**Calculated band gap and effective electron mass of crystals of space group C2**

The table below lists the band gap and effective electron mass of 10 crystals of space group C2, as calculated with LDA in SIESTA. Before these calculations, the crystal structures had been relaxed with a different method, r2SCAN.

```
crystal         band gap (eV)  electron mass (mₑ)
YScSi2O7                4.549               1.753
Li2TaNbO6               3.647               1.666
Cs2GePbO4               2.350               1.267
CdGe2SnO7               1.812               0.235
ScAl2In3N6              1.708               0.204
Al3GaCd2Se8             1.728               0.159
AlGa3Cd2Se8             1.445               0.137
ScGa2In3N6              0.940               0.136
ZnIn4CdSe8              0.864               0.100
Al3InCu2Au2Te8          0.484               0.053
```

Among all entries, YScSi2O7 shows the largest band gap and Al3InCu2Au2Te8 the smallest band gap, with values of 4.549 eV and 0.484 eV respectively. Across the table, crystals with a larger band gap mostly have a larger effective electron mass as well, although the link is not strict. Not every pair fits the tendency. The band gap of Al3GaCd2Se8 (1.728 eV) is larger than that of ScAl2In3N6 (1.708 eV), but the effective electron mass of Al3GaCd2Se8, 0.159 mₑ, is smaller than the 0.204 mₑ found for ScAl2In3N6. A mean band gap of 3.090 eV is found for the 4 crystals that contain oxygen, and one of 1.195 eV for the remaining crystals.